Computed bulk modulus and maximum zone-centre phonon frequency without LO shift in crystals of space group Pm-3m

Using UPET with PET-OMat-S, I calculated the bulk modulus and maximum zone-centre phonon frequency without LO shift of 12 crystals of space group Pm-3m, as listed below.

| crystal | bulk modulus (GPa) | max. phonon at Γ, no LO shift (cm⁻¹) |
|---|---|---|
| Gd3AlGe | 56 | 320 |
| Sc4CN3 | 180 | 511 |
| Pd4C | 174 | 265 |
| YSc3N | 70 | 268 |
| Al3RhN | 177 | 583 |
| La3InSi | 33 | 270 |
| V4C3N | 282 | 655 |
| ScRu3C | 231 | 507 |
| CdCu3O4 | 157 | 536 |
| Hf3InN4 | 221 | 473 |
| Ta3MoC4 | 325 | 595 |
| TiTa3B4 | 227 | 620 |

In terms of maximum zone-centre phonon frequency without LO shift, V4C3N was at the top with 655 cm⁻¹ and Pd4C at the bottom with 265 cm⁻¹. Crystals with a higher maximum zone-centre phonon frequency without LO shift mostly had a higher bulk modulus as well. Gd3AlGe and Pd4C did not fit this. The maximum zone-centre phonon frequency without LO shift of Gd3AlGe was higher (320 cm⁻¹ against 265 cm⁻¹), but its bulk modulus was lower, 56 GPa against 174 GPa. I found a further exception in Al3RhN compared with ScRu3C. The maximum zone-centre phonon frequency without LO shift of Al3RhN was higher (583 cm⁻¹ vs. 507 cm⁻¹), but the bulk modulus of Al3RhN was lower (177 GPa vs. 231 GPa). A close pair in maximum zone-centre phonon frequency without LO shift was Pd4C and La3InSi, at 265 cm⁻¹ and 270 cm⁻¹. Their bulk modulus was not close at all: 174 GPa and 33 GPa.